Calculated effective electron mass and band gap of crystals of four elements

What follows is a table of 6 crystals of four elements. The effective electron mass and band gap given for each were calculated in VASP 6.6.1 with r2SCAN. A word on the structures: they were relaxed with PBE before the calculations reported here.

| crystal | structure | electron mass (mₑ) | band gap (eV) |
|---|---|---|---|
| SrHfAl2O6 | Imm2 | 1.21 | 4.5 |
| NaMn2InTe4 | I-42m | 0.73 | 1.7 |
| Ti3Pt3SiGe2 | C222_1 | 0.58 | 1.1 |
| Cs6IBrO2 | P4/mmm | 0.37 | 0.7 |
| Mg2Cd6Se5S3 | Cm | 0.15 | 1.4 |
| AlGaSbAs | Pm | 0.05 | 0.4 |

Crystals with a larger effective electron mass tend to have a larger band gap as well, though the rule is not without exceptions. Compare Ti3Pt3SiGe2 with Mg2Cd6Se5S3. The effective electron mass is 0.58 mₑ for Ti3Pt3SiGe2 and 0.15 mₑ for Mg2Cd6Se5S3, so that of Ti3Pt3SiGe2 is larger. Even so, the band gap of Ti3Pt3SiGe2, 1.1 eV, is smaller than that of Mg2Cd6Se5S3, 1.4 eV. The largest band gap in the table belongs to SrHfAl2O6 (4.5 eV), the smallest to AlGaSbAs (0.4 eV).